Table of formation energy, effective electron mass and net spin moment per atom for crystals that contain selenium

Below are 6 crystals that contain selenium with their formation energy, effective electron mass and net spin moment per atom. All values were calculated with r2SCAN using GPAW.

| crystal | structure | formation energy (eV/atom) | electron mass (mₑ) | net moment per atom (μB) |
|---|---|---|---|---|
| MnCdSe2 | Cm | -0.835 | 0.17 | 0.0 |
| Sr2NiSeO6 | I4/m | -1.872 | 0.98 | 0.2 |
| Mn2Cd4Se3S3 | P3m1 | -0.841 | 0.12 | 0.8 |
| Mn2SeSO8 | Amm2 | -1.410 | 0.53 | 0.8 |
| Mn2PbTe2Se | Imm2 | -0.518 | 1.15 | 1.7 |
| Mn2CdSe2S | Imm2 | -0.873 | 0.10 | 1.7 |

Nearly equal formation energy does not mean nearly equal net spin moment per atom. For MnCdSe2 and Mn2Cd4Se3S3 the formation energy is -0.835 eV/atom and -0.841 eV/atom, the net spin moment per atom 0.0 μB and 0.8 μB. No clear link between formation energy and net spin moment per atom appears here.